Each of the 13 crystals of space group P3m1 that contain tin in the table was calculated with r2SCAN in VASP, and the columns give the formation energy and mean nearest-neighbour distance that came out.

```
crystal     formation energy (eV/atom)  mean nearest-neighbour distance (Å)
Sn3TeSeS                       -0.3463                                 2.91
ZrHfSnSe6                      -0.8479                                 2.77
CuAgAu3Sn3                     -0.0462                                 2.72
MgCdSnS3                       -0.8883                                 2.71
SiSn3                           0.1379                                 2.67
ZnSnTeSe                       -0.3585                                 2.65
SiGe6Sn                         0.0544                                 2.46
SiSnPbC                         0.5494                                 2.33
TiGeSnC                         0.4736                                 2.19
Si4SnC                          0.4766                                 2.19
ZnSnN2                         -0.0013                                 2.04
Si3Sn4C9                        0.9344                                 1.90
ZnAg2SnH8                       0.4797                                 1.69
```

There is a tendency in the table: a higher formation energy mostly comes with a smaller mean nearest-neighbour distance. An example that breaks the trend is Sn3TeSeS, which has a higher formation energy than MgCdSnS3 (-0.3463 eV/atom and -0.8883 eV/atom) but a mean nearest-neighbour distance that is larger (2.91 Å and 2.71 Å). SiSnPbC and ZnSnN2 do not follow the tendency either. With 0.5494 eV/atom for SiSnPbC and -0.0013 eV/atom for ZnSnN2, the formation energy is higher for SiSnPbC, while the mean nearest-neighbour distance is larger for SiSnPbC, at 2.33 Å against 2.04 Å.